**A table of density, elastic constant C44 and longitudinal speed of sound for crystals that contain tantalum**

The table below lists the density, elastic constant C44 and longitudinal speed of sound of 15 crystals that contain tantalum, all calculated with HSE06 in the unnamed code.

```
crystal,density (g/cm³),C44 (GPa),longitudinal speed of sound (km/s)
TaNb2N3 (R32),10.61,253,8.15
Ta2VN3 (R32),12.63,263,7.58
YTaN2 (P6_3/mmc),10.37,185,7.04
TaCrN (P4/nmm),12.55,154,6.96
TaC (rock salt),14.56,202,6.84
Ta3WN4 (P-6m2),15.48,216,6.73
Ta2NbSiC4 (P3m1),8.46,67,6.35
LuTaN2 (P6_3/mmc),13.83,202,6.30
TaMoSi (P-62m),11.17,160,6.27
HfTa3CN3 (Pm-3m),14.80,126,6.18
TaB (rock salt),13.29,137,6.14
ZrTa2SiC4 (P3m1),8.10,51,5.80
Ta2Al3Ir (P6_3/mmc),11.56,130,5.59
Ta3Pd (Pm-3n),15.66,73,4.77
TaGe (rock salt),11.86,38,4.76
```

The table spans elastic constant C44 values from 38 GPa for TaGe up to 263 GPa for Ta2VN3. On the whole, elastic constant C44 and longitudinal speed of sound go together here: where the elastic constant C44 is higher, the longitudinal speed of sound is usually higher too. Exceptions exist. Take TaB: its elastic constant C44, 137 GPa, is higher than that of Ta2NbSiC4, 67 GPa. Yet its longitudinal speed of sound, 6.14 km/s, is lower than that of Ta2NbSiC4, 6.35 km/s.